The table lists the effective hole mass, minimum direct gap and effective electron mass of 15 crystals of four elements. All values were calculated with LAK in VASP. The geometry of each crystal was relaxed beforehand, using r2SCAN.

| crystal | hole mass (mₑ) | minimum direct gap (eV) | electron mass (mₑ) |
|---|---|---|---|
| KLaZr2O6 (I-42m) | 1.392 | 4.355 | 3.764 |
| Lu2TaNbO8 (P2) | 1.815 | 4.240 | 4.030 |
| LaYAl2O6 (P2_1/c) | 1.612 | 4.159 | 0.534 |
| HfTiAl4O10 (Amm2) | 1.081 | 3.895 | 4.224 |
| CsAuC2N2 (R-3) | 1.728 | 3.660 | 0.724 |
| Pb2CBr2O3 (P4/mbm) | 0.910 | 3.470 | 0.532 |
| SrZrAl2O6 (I-42m) | 1.034 | 3.317 | 1.244 |
| ZrHfPb2O6 (P4mm) | 0.626 | 3.044 | 0.337 |
| MgTaNbO6 (P-42_1m) | 2.013 | 2.985 | 2.041 |
| HfSi2GeO8 (Pm) | 1.629 | 2.845 | 0.677 |
| Sc2AlGa2N5 (R3m) | 0.776 | 2.822 | 0.548 |
| AlGaCdTe4 (I-4) | 0.344 | 2.256 | 0.566 |
| BaHgGeSe4 (Ama2) | 0.802 | 1.816 | 0.472 |
| Al2GaIn5N8 (Cm) | 0.460 | 1.245 | 0.153 |
| YTaNi2Sn2 (R3m) | 0.672 | 1.028 | 0.474 |

The table shows a link between the two properties. A larger effective electron mass mostly comes with a larger minimum direct gap. MgTaNbO6 does not fit the pattern when set beside LaYAl2O6. Its effective electron mass is larger (2.041 mₑ against 0.534 mₑ). Its minimum direct gap is smaller (2.985 eV against 4.159 eV). At the top of the range in minimum direct gap stands KLaZr2O6, with 4.355 eV. At the bottom stands YTaNi2Sn2, with 1.028 eV. The minimum direct gap averages 3.590 eV over the 9 crystals that contain oxygen. Over the rest it averages 2.138 eV.